The table below covers 8 crystals that contain lead. Its columns give the mean nearest-neighbour distances. None of these values was measured. They come from HSE12s calculations in VASP 6.6.1. Mean atomic mass comes straight from the chemical formula, not from the calculations.

\begin{tabular}{lrrr}
\hline
crystal & structure & mean nearest-neighbour distance (Å) & mean atomic mass (u) \\
\hline
PbTiO3 & R3m & 1.98 & 60.61 \\
HfPbO3 & R3m & 2.09 & 86.74 \\
BaSrPb4 & P2\_1/m & 3.19 & 175.62 \\
SnPbO3 & R3m & 2.10 & 74.78 \\
PbZrO3 & R3m & 2.10 & 69.28 \\
SrPb2 & CdI2 type & 3.18 & 167.34 \\
BaSrPb4 & P2/m & 3.19 & 175.62 \\
BaPb2 & CdI2 type & 3.24 & 183.91 \\
\hline
\end{tabular}

In most cases a larger mean nearest-neighbour distance goes with a higher mean atomic mass. Take PbZrO3 and HfPbO3. The mean nearest-neighbour distance of PbZrO3 is larger, 2.10 Å against 2.09 Å. But its mean atomic mass is lower, 69.28 u against 86.74 u.